# Crystals of space group C2/m, calculated net spin moment per atom and formation energy

For 8 crystals of space group C2/m, we calculated the net spin moment per atom and formation energy with PBE, using VASP. The results are collected in the table below.

```
crystal    net moment per atom (μB)  formation energy (eV/atom)
Be8FeSi4                       0.00                        0.26
FeCo2Pt3                       1.32                       -0.14
Cr3Te4                         1.43                       -0.18
SrMnCu9P4                      0.00                       -0.24
Zn2NiPt3                       0.11                       -0.40
CrPdO2                         0.00                       -1.39
V2Cu2O7                        0.00                       -1.71
GdAlO3                         1.40                       -3.06
```

In this table, the formation energy and the net spin moment per atom show no clear relation.